# Crystals of two elements, calculated minimum direct gaps

I calculated the minimum direct gaps for 14 crystals of two elements with PBE, using VASP 6.6.1, and list the results below. Structural relaxation was done separately, with LDA, before these runs. Unlike the other columns, the mean atomic mass is fixed by the formula.

| crystal | mean atomic mass (u) | minimum direct gap (eV) |
|---|---|---|
| PbTe (rock salt) | 167.40 | 0.6 |
| ZnO (P4_2/mnm) | 40.69 | 0.8 |
| SnC (P6_3mc) | 65.36 | 1.0 |
| Ge3N4 (P31c) | 39.13 | 2.4 |
| Na2S (antifluorite) | 26.01 | 2.7 |
| Ta2O5 (Pmmn) | 63.13 | 2.8 |
| Ta2O5 (Cmmm) | 63.13 | 2.8 |
| TiO2 (C2/m) | 26.62 | 3.1 |
| Ta2O5 (Pbam) | 63.13 | 3.2 |
| GeO2 (P6_222) | 34.88 | 3.3 |
| GeO2 (P3_121) | 34.88 | 3.5 |
| AlN (zinc blende) | 20.49 | 4.4 |
| SiO2 (I-42d) | 20.03 | 6.0 |
| NaF (rock salt) | 20.99 | 6.8 |

As a rule, a higher mean atomic mass goes with a smaller minimum direct gap here, with some exceptions. Ta2O5 (Pbam) goes against this. Its mean atomic mass is higher than that of Na2S (63.13 u against 26.01 u), yet its minimum direct gap is larger (3.2 eV against 2.7 eV).